## Results for films with (11-20) faces: band gap and ionisation energy

The table lists 10 films with (11-20) faces with their band gap and ionisation energy. All values were calculated with rev-vdW-DF2 in CP2K. A prior relaxation with PBEsol provided the crystal structures.

```
crystal	crystal structure	film	band gap (eV)	ionisation energy (eV)
Ga3AlN4(11-20)	P3m1	6.3 Å	1.99	6.1
ZnSnSbAs(11-20)	R3m	8.5 Å	0.24	4.7
Al3InSb3As(11-20)	R3m	4.3 Å	0.88	4.4
Zn3CdHgS5(11-20)	R3m	7.8 Å	1.69	6.0
MgSnN2(11-20)	P3m1	3.4 Å	1.29	5.8
Zn3Hg2S5(11-20)	R3m	3.9 Å	1.99	5.9
CaScTlN2(11-20)	R3m	3.4 Å	0.86	3.3
Al2SbAs(11-20)	P3m1	8.4 Å	1.33	5.2
Al2AsP(11-20)	R3m	11.8 Å	1.13	5.7
NaTaO3(11-20)	R3c	5.5 Å	3.90	6.0
```

Among these crystals, the ionisation energy of Ga3AlN4(11-20) is highest, namely 6.1 eV. That of CaScTlN2(11-20) is lowest, namely 3.3 eV. On the whole, the ionisation energy is higher where the band gap is larger. This is a tendency, not a law. Not every pair follows this. Zn3Hg2S5(11-20) has a band gap of 1.99 eV, and Zn3CdHgS5(11-20) one of 1.69 eV. The ionisation energy of Zn3Hg2S5(11-20) is lower, however, at 5.9 eV compared with 6.0 eV.